Crystals that contain arsenic: elastic constant C13, elastic constant C11 and volume per atom

What follows is a table of 17 crystals that contain arsenic. The elastic constant C13, elastic constant C11 and volume per atom in it were calculated at the PET-OMat-S level with UPET 0.3.1.

| crystal | structure | C13 (GPa) | C11 (GPa) | volume per atom (Å³) |
|---|---|---|---|---|
| Rb4CuAsBr3 | P-6m2 | 3.6 | 13 | 43.825 |
| NaFeAs2O6 | R3 | 11.2 | 136 | 12.877 |
| KTiAsCl2 | P-6m2 | 14.3 | 49 | 28.285 |
| In6Sb3As2P | P3m1 | 24.5 | 71 | 32.479 |
| LiBeAs | P4/nmm | 24.6 | 159 | 14.480 |
| AlGa3SbAs3 | P3m1 | 25.0 | 96 | 25.430 |
| Al2In3SbAs4 | R3m | 28.8 | 86 | 28.337 |
| Na2FeCoAs2 | P-4m2 | 28.9 | 102 | 17.801 |
| Hf3As2S3 | P-62m | 29.9 | 221 | 20.744 |
| Ga4In2As3P3 | P3m1 | 30.5 | 105 | 24.171 |
| AlGa4As2P3 | R3m | 31.8 | 136 | 21.963 |
| Al3In4As4P3 | R3m | 32.2 | 109 | 25.559 |
| Ga2InAsP2 | I-4m2 | 47.3 | 121 | 23.643 |
| Cu2AuAsSe4 | P-42m | 52.5 | 74 | 23.590 |
| BaNi2AsP | I4mm | 56.7 | 125 | 19.465 |
| Cu6AsP3 | R-3m | 72.2 | 137 | 15.994 |
| NbAs | I4_1md | 108.1 | 258 | 17.873 |

The highest elastic constant C11 in the table belongs to NbAs (258 GPa). The lowest belongs to Rb4CuAsBr3 (13 GPa). Looking down the columns, crystals with a larger volume per atom usually show a lower elastic constant C11.

Compare AlGa4As2P3 with Na2FeCoAs2. Although AlGa4As2P3 has the larger volume per atom, 21.963 Å³ against 17.801 Å³, its elastic constant C11 of 136 GPa is higher than that of Na2FeCoAs2, 102 GPa. Although Na2FeCoAs2 and NbAs nearly match in volume per atom (17.801 Å³, 17.873 Å³), their elastic constant C11 values of 102 GPa and 258 GPa are clearly apart. Splitting the table helps here: 3 crystals contain copper, with a mean elastic constant C11 of 75 GPa, while the others average 127 GPa.